Here are 7 crystals that contain magnesium. The columns show minimum optical phonon frequency, maximum zone-centre phonon frequency without LO shift, bulk modulus and shear modulus. These are calculated values. The method is PET-OMat-S, and the program is UPET.

| crystal | min. optical phonon at Γ (cm⁻¹) | max. phonon at Γ, no LO shift (cm⁻¹) | bulk modulus (GPa) | shear modulus (GPa) |
|---|---|---|---|---|
| BaMgCd4Sb4 (P2/m) | -59.41 | 146.68 | 36 | 10.7 |
| Li2Y2MgSn (P-6m2) | 65.24 | 364.55 | 40 | 22.2 |
| Mg2Zn2Te3S (Pmm2) | 43.29 | 325.68 | 41 | 17.5 |
| MgMnBi (half-Heusler) | 139.81 | 200.62 | 41 | 8.7 |
| SrMgO2 (Pnma) | 80.02 | 547.35 | 99 | 64.0 |
| MgSiN2 (P3m1) | 204.68 | 1012.48 | 145 | 85.0 |
| MgWN2 (P6_3/mmc) | 84.66 | 763.41 | 258 | 192.1 |

The top value of the minimum optical phonon frequency belongs to MgSiN2: 204.68 cm⁻¹. The bottom value belongs to BaMgCd4Sb4: -59.41 cm⁻¹. The minimum optical phonon frequency tends to follow the bulk modulus. Crystals whose bulk modulus is higher mostly have a minimum optical phonon frequency that is higher. SrMgO2 and MgMnBi break this trend. SrMgO2 has the higher bulk modulus of the two, 99 GPa against 41 GPa. Yet its minimum optical phonon frequency is lower: 80.02 cm⁻¹ against 139.81 cm⁻¹. The table lists frequencies as negative numbers in some rows. By convention, a negative value marks an imaginary frequency. So the structure is not stable in this form.